This table covers 10 crystals that contain oxygen. Their band gaps come from PBEsol calculations run in GPAW 26.7.0. The geometries used here were relaxed with PBE in an earlier step. The mean atomic mass column is derived from each formula rather than computed.

\begin{tabular}{lrr}
\hline
crystal & band gap (eV) & mean atomic mass (u) \\
\hline
CaBe3O4 (P-62c) & 3.78 & 16 \\
ZrHfTiO6 (P3m1) & 1.83 & 46 \\
SrCaHf2O6 (P4/mmm) & 3.61 & 58 \\
LiPb2IO6 (Fm-3m) & 2.20 & 64 \\
ZrHfO4 (I-4m2) & 3.95 & 56 \\
Sr2TiPbO6 (Amm2) & 0.92 & 53 \\
Ta3GeS4O (P-6m2) & 0.00 & 84 \\
ZrTiO4 (P4/nbm) & 2.88 & 34 \\
SiSnCO6 (P2) & 2.45 & 28 \\
Mg2ZnO3 (P-6m2) & 1.76 & 27 \\
\hline
\end{tabular}

Of all entries, ZrHfO4 reaches the largest band gap (3.95 eV) and Ta3GeS4O the smallest (0.00 eV). No clear link between the mean atomic mass and the band gap appears in these data. Averaged over the 3 crystals that contain hafnium, the band gap is 3.13 eV, against 2.00 eV for the rest.

Band gaps calculated with PBEsol are usually smaller than measured ones.